Minimum direct gaps of crystals of space group R32

The following table holds calculated values. It gives the minimum direct gaps for 7 crystals of space group R32. The calculations used PBEsol in SIESTA 5.4.2. Before these calculations, the structures were relaxed with another method. That method was PBE. The column for mean atomic mass needs no calculation. It is taken from the chemical formula.

```
crystal    minimum direct gap (eV)  mean atomic mass (u)
BaZrAl2O6                    3.018                 37.85
KLiNb2O6                     1.754                 32.78
MgZrAl2O6                    3.656                 26.55
BaAl2SnO6                    0.274                 40.60
SrZrAl2O6                    3.465                 32.88
ZrAl2PbO6                    2.831                 44.84
CaZrAl2O6                    3.615                 28.13
```

Crystals with a higher mean atomic mass mostly have a smaller minimum direct gap. Compare BaZrAl2O6 with KLiNb2O6. The mean atomic mass is higher for BaZrAl2O6 (37.85 u against 32.78 u). The minimum direct gap is larger for BaZrAl2O6 (3.018 eV against 1.754 eV). This runs against the tendency. No crystal in the table has a minimum direct gap above that of MgZrAl2O6, which is 3.656 eV. None has a minimum direct gap below that of BaAl2SnO6, which is 0.274 eV.